Calculation setup: LDA, code CP2K. The table gives volume per atom, formation energy and density for 13 crystals of four elements. Note on the mass column: it is determined by the formula and involves no calculation.

```
crystal       structure  mean atomic mass (u)  volume per atom (Å³)  formation energy (eV/atom)  density (g/cm³)
CaSn2BiAs          P3m1                112.28                29.163                     -0.2199              6.4
AlSb2PTe5          P3m1                104.39                27.578                     -0.0413              6.3
Cs2Tl2Br3Cl3       Fmm2                102.06                34.268                     -1.4739              4.9
Sb2As2Te3Se3         Cm                101.31                26.707                     -0.0606              6.3
Bi4BrNO4           C2/m                 99.38                17.651                     -0.7909              9.3
AlGaInSb3          Imm2                 96.13                29.884                     -0.1412              5.3
Ga2In2Sb3P        P-42m                 95.67                28.406                     -0.1239              5.6
ZrSnSe2S2            Pm                 72.00                23.290                     -0.9262              5.1
Ni2AsPSe6            Cm                 69.71                19.824                     -0.1153              5.8
Ga3Sb2As2N3         R3m                 64.46                16.287                     -0.2487              6.6
Zn3Cd3SeS5           Cm                 64.39                21.931                     -0.7416              4.9
ZrTiSn2O6          I4mm                 47.25                12.957                     -2.5956              6.1
TiSiN2F2           Cmmm                 23.66                10.432                     -1.9081              3.8
```

Volume per atom tends to follow mean atomic mass: the entries with a higher mean atomic mass mostly show a larger volume per atom. Compare AlSb2PTe5 with AlGaInSb3: mean atomic mass 104.39 u against 96.13 u, so AlSb2PTe5 has the higher mean atomic mass. Its volume per atom, 27.578 Å³, is still smaller than the 29.884 Å³ of AlGaInSb3. The largest volume per atom in the table belongs to Cs2Tl2Br3Cl3 (34.268 Å³), the smallest to TiSiN2F2 (10.432 Å³).